None of the numbers in this table were measured. They are the minimum direct gaps of 6 crystals of space group P2_1/m that contain sulfur, computed with r2SCAN in VASP 6.6.1. The atomic positions and cell shapes come from an earlier relaxation with r2SCAN+D3(BJ), a different method from the one used for the values themselves. Only the mean atomic mass does not come from the calculations, since it is determined by the formula.

```
crystal,minimum direct gap (eV),mean atomic mass (u)
Sn2SeS3,1.267,68.8
HfS3,1.510,68.7
Mo2SeS3,1.545,61.2
SnSeS,1.294,76.6
PtSeS,0.738,102.0
Mo2TeSe2S,1.365,84.9
```

As a rule of thumb, the minimum direct gap runs against the mean atomic mass here. A crystal whose mean atomic mass is higher mostly has a minimum direct gap that is smaller. One exception is Mo2TeSe2S. Its mean atomic mass of 84.9 u is higher than the 68.8 u of Sn2SeS3, but its minimum direct gap, at 1.365 eV, is larger than that of Sn2SeS3, at 1.267 eV. Of all the crystals in the table, Mo2SeS3 has the largest minimum direct gap, at 1.545 eV, and PtSeS has the smallest, at 0.738 eV.